# Comparison of point defects in crystals that contain indium by maximum gap near the Fermi level and distance to the site's neighbours

For 11 point defects in crystals that contain indium, the table gives the maximum gap near the Fermi level and distance to the site's neighbours. These are calculated values, obtained with PBE in the unnamed code.

| crystal | crystal structure | defect | max. gap near the Fermi level (eV) | mean distance to neighbours (Å) |
|---|---|---|---|---|
| Cs6InAs3 | P2_1/m | Hg-doped, cell of 40 atoms | 0.339 | 2.710 |
| Al2InSb3 | Cm | Zn-doped, cell of 24 atoms | 0.470 | 2.677 |
| Al2InAs3 | Imm2 | 16.7% Se | 0.505 | 2.638 |
| In2O3 | Pbca | Sn-doped, cell of 40 atoms | 0.584 | 2.132 |
| Sc5In2N7 | C2/m | C-doped, cell of 28 atoms | 0.591 | 2.296 |
| GaInP2 | Pmn2_1 | Si-doped, −2.25% biaxial strain in the (001) plane, cell of 32 atoms | 0.807 | 2.302 |
| ScAl2In3N6 | P31m | Hg-doped, cell of 36 atoms | 0.844 | 2.267 |
| Ga2InP3 | Cm | 25% Mg, −3.6% biaxial strain in the (11-20) plane | 0.855 | 2.440 |
| YScInN3 | Imm2 | Ti-doped, cell of 54 atoms | 1.174 | 2.249 |
| AlInO3 | R3c | Si-doped, cell of 40 atoms | 2.092 | 1.849 |
| Al2GaInO6 | Cm | 25% Cd | 2.377 | 2.246 |

- At 2.377 eV, Al2GaInO6 with 25% Cd tops the table in maximum gap near the Fermi level, while Hg-doped Cs6InAs3 sits at the bottom with 0.339 eV.
- The maximum gap near the Fermi level mostly runs against the distance to the site's neighbours. Crystals whose distance to the site's neighbours is larger generally show a smaller maximum gap near the Fermi level.
- Compare Ga2InP3 with 25% Mg with Sn-doped In2O3. The distance to the site's neighbours is 2.440 Å for Ga2InP3 with 25% Mg and 2.132 Å for Sn-doped In2O3, so Ga2InP3 with 25% Mg has the larger distance to the site's neighbours. Even so, its maximum gap near the Fermi level is larger: 0.855 eV against 0.584 eV.
- The 3 crystals that contain oxygen have a mean maximum gap near the Fermi level of 1.684 eV. The others average 0.698 eV.
- With a distance to the site's neighbours of 2.249 Å, Ti-doped YScInN3 is close to Al2GaInO6 with 25% Cd at 2.246 Å. Their maximum gaps near the Fermi level are not close, though, at 1.174 eV and 2.377 eV.